For 8 crystals of space group Pmm2, the band gaps are given in the following table. The values were obtained from calculations with PBE in PySCF. The mean atomic mass in the table is not a result of the calculations. It follows directly from the formula. Measured band gaps are usually larger than those calculated with PBE. These results do not indicate whether each crystal can be made. Some of the crystals have so far been described only on paper.

| crystal | band gap (eV) | mean atomic mass (u) |
|---|---|---|
| Ta3NbO10 | 1.70 | 57 |
| Ba2TiSnO6 | 1.50 | 54 |
| AlGaIn2P4 | 1.12 | 56 |
| AlInAsP | 0.87 | 62 |
| Pb8Te3Se3S2 | 0.54 | 146 |
| TaNb3N4 | 0.42 | 64 |
| SiGe7 | 0.00 | 67 |
| Ge7Pb | 0.00 | 89 |

In general, the band gap tends to be smaller where the mean atomic mass is higher. This is a tendency, not a strict rule. The trend does not hold everywhere. Compared with SiGe7, Pb8Te3Se3S2 has a higher mean atomic mass (146 u against 67 u), but its band gap is larger (0.54 eV against 0.00 eV).